### Young's modulus and mean nearest-neighbour distance for a set of crystals of space group R3m

For 9 crystals of space group R3m, the Young's modulus and mean nearest-neighbour distance were calculated with PET-OMat-S, using UPET 0.3.1, and are given below.

```
crystal       Young's modulus (GPa)  mean nearest-neighbour distance (Å)
Cd5Hg3Se4S4                    42.8                                2.621
Hg5TeSeS3                      36.8                                2.637
MoSiC2                        179.3                                1.931
MgCd4Te4Se                     34.4                                2.799
Al5In2Sb2As5                   76.3                                2.525
Si7Ge2Sn                      122.5                                2.405
BeCdSeS                        65.8                                2.309
NbSi4C5                       251.6                                1.922
Ga4InSb3P2                     74.8                                2.526
```

- Of the crystals in the table, NbSi4C5 had the highest Young's modulus, at 251.6 GPa, and MgCd4Te4Se the lowest, at 34.4 GPa.
- Crystals with a higher Young's modulus mostly had a smaller mean nearest-neighbour distance.
- Al5In2Sb2As5 and BeCdSeS went against this. With a Young's modulus of 76.3 GPa, Al5In2Sb2As5 exceeded BeCdSeS, at 65.8 GPa, yet the mean nearest-neighbour distance of Al5In2Sb2As5 was 2.525 Å and thus larger than the 2.309 Å of BeCdSeS.
- Averaged over the 3 crystals that contain silicon, the Young's modulus was 184.5 GPa. For the rest it was 55.1 GPa.